### Crystals of space group Pmm2: calculated density, volume per atom and formation energy

For 11 crystals of space group Pmm2 I calculated the density, volume per atom and formation energy with PBE, using GPAW. The results are in the table. Unlike the other columns, the mean atomic mass came from the formula alone.

```
crystal,density (g/cm³),volume per atom (Å³),formation energy (eV/atom),mean atomic mass (u)
TiAl,3.76,16.5,-0.2303,37
Ti2NbVSi4,4.98,14.7,-0.4065,44
ZrHf2TiO8,7.80,11.1,-3.2495,52
Ti3Zn,5.26,16.5,-0.0300,52
ZnCdSeS,4.88,24.6,-0.6845,72
ZrHf3Si4,8.54,18.0,-0.4836,92
AlInBiP,5.42,29.2,-0.1048,95
Ge3PbTe2SeS,6.11,26.9,-0.2095,99
Ag3Pd3Sn2,10.32,17.7,-0.2362,110
HfTiPb2Se6,6.15,30.1,-0.7726,111
TlCdAg2,10.42,21.2,0.0596,133
```

There was a general tendency for a higher density to go with a higher mean atomic mass. One exception was ZrHf2TiO8: its density was higher than that of AlInBiP (7.80 g/cm³ against 5.42 g/cm³), yet its mean atomic mass was lower (52 u against 95 u). ZrHf2TiO8 had the lighter atoms, yet AlInBiP was less dense. The reason was the larger volume per atom of AlInBiP, 29.2 Å³ compared with 11.1 Å³, since density is the mean atomic mass divided by the volume per atom. Taking only the 5 crystals that contain titanium, I got a mean density of 5.59 g/cm³. The others gave a mean of 7.62 g/cm³.